Crystals of space group Pmc2_1: mean nearest-neighbour distance and transverse speed of sound

We calculated mean nearest-neighbour distance and transverse speed of sound for 8 crystals of space group Pmc2_1. All values come from MACE-MPA-0 calculations carried out in MACE.

| crystal | mean nearest-neighbour distance (Å) | transverse speed of sound (km/s) |
|---|---|---|
| AlBAsN | 1.8261 | 3.038 |
| NiPtSiGe | 2.3946 | 2.493 |
| Ta2NbC3 | 2.1761 | 2.749 |
| Pt2SiGe | 2.4459 | 2.027 |
| CoNiSiGe | 2.3102 | 3.035 |
| Ni2SiGe | 2.3150 | 3.084 |
| Pd2SiGe | 2.4825 | 2.436 |
| NiIrGe2 | 2.4262 | 2.365 |

In most pairs of crystals, the one with the higher transverse speed of sound has the smaller mean nearest-neighbour distance. The comparison of Ni2SiGe with Ta2NbC3 runs against the tendency: the transverse speed of sound of Ni2SiGe is higher (3.084 km/s against 2.749 km/s), whereas its mean nearest-neighbour distance is larger (2.3150 Å against 2.1761 Å). AlBAsN and CoNiSiGe have nearly the same transverse speed of sound (3.038 km/s and 3.035 km/s), yet their mean nearest-neighbour distances differ clearly: 1.8261 Å and 2.3102 Å. In the series Ni2SiGe 3.084 km/s, Pd2SiGe 2.436 km/s, Pt2SiGe 2.027 km/s, only one element changes, moving down a group of the periodic table, and the transverse speed of sound falls at each step. Among these crystals, Ni2SiGe has the highest transverse speed of sound, 3.084 km/s, and Pt2SiGe has the lowest, 2.027 km/s.